**Results for point defects in crystals that contain sulfur: defect formation energy and maximum shift of a host atom**

Calculations with PET-OMat-S in UPET 0.3.1 gave the defect formation energy and maximum shift of a host atom of the 10 point defects in crystals that contain sulfur listed here.

\begin{tabular}{lrrrr}
\hline
crystal & crystal structure & defect & defect formation energy (eV) & max. shift of a host atom (Å) \\
\hline
TiS & WC type & Ti-on-S antisite, cell of 36 atoms & 2.6 & 0.21 \\
SnPbTeS & R3m & Te vacancy, cell of 27 atoms & 1.7 & 0.46 \\
KLi2PS4 & I-42m & S-on-P antisite, cell of 32 atoms & 3.5 & 0.07 \\
Cd4Hg2SeS5 & P3m1 & Ne interstitial, cell of 37 atoms & 0.9 & 0.20 \\
Sc3S2 & R-3m & Ar interstitial, cell of 36 atoms & 1.0 & 0.14 \\
ZnHgSeS & R3m & Hg-on-S antisite, cell of 28 atoms & 1.8 & 1.58 \\
Sb2S3 & – & Sb-on-S antisite (3-fold site), sheet, cell of 30 atoms & 1.0 & 0.19 \\
Pb7Se2S5 & C2/m & Pb vacancy (site 2 of 4), cell of 27 atoms & 1.9 & 0.19 \\
Pb2TeS & R-3m & Te vacancy, cell of 27 atoms & 1.9 & 0.26 \\
Mn2SeS & R-3m & Se-on-Mn antisite, cell of 28 atoms & 1.5 & 0.54 \\
\hline
\end{tabular}

Comparing defect formation energy with maximum shift of a host atom for these crystals gave no clear tendency in either direction. Of all entries, the maximum shift of a host atom of the Hg-on-S antisite in ZnHgSeS was largest (1.58 Å), and that of the S-on-P antisite in KLi2PS4 was smallest (0.07 Å). Of the entries, 4 contain selenium. Their mean maximum shift of a host atom was 0.63 Å, compared with 0.22 Å for the others. The defects were neutral, and their energies were for atoms exchanged with the pure elements.